The Poisson's ratio, shear modulus, elastic constant C11 and elastic constant C13 of 10 crystals of space group R-3c are collected here. Each value is the result of a calculation with PET-OMAD-S in UPET.

\begin{tabular}{lrrrr}
\hline
crystal & Poisson's ratio & shear modulus (GPa) & C11 (GPa) & C13 (GPa) \\
\hline
InF3 & 0.096 & 20 & 40.4 & 19 \\
Ga2S3 & 0.356 & 29 & 148.0 & 54 \\
Al2S3 & 0.273 & 53 & 176.2 & 59 \\
LuBO3 & 0.371 & 31 & 183.7 & 88 \\
ZnCO3 & 0.301 & 58 & 257.5 & 73 \\
MgCO3 & 0.231 & 72 & 263.7 & 51 \\
Ga2O3 & 0.309 & 93 & 373.5 & 128 \\
Rh2O3 & 0.321 & 101 & 374.6 & 200 \\
GaBO3 & 0.275 & 104 & 429.4 & 95 \\
Al2O3 & 0.234 & 153 & 458.6 & 120 \\
\hline
\end{tabular}

The elastic constant C11 mostly follows the shear modulus. A higher shear modulus usually comes with a higher elastic constant C11. Al2S3 and LuBO3 go against this. Although Al2S3 has the higher shear modulus of the two (53 GPa and 31 GPa), its elastic constant C11 of 176.2 GPa is lower than the 183.7 GPa of LuBO3. Al2O3 has the highest elastic constant C11 in the table, 458.6 GPa. The lowest elastic constant C11 belongs to InF3, at 40.4 GPa. Splitting the table helps here. The 7 crystals that contain oxygen have a mean elastic constant C11 of 334.4 GPa, the others one of 121.5 GPa.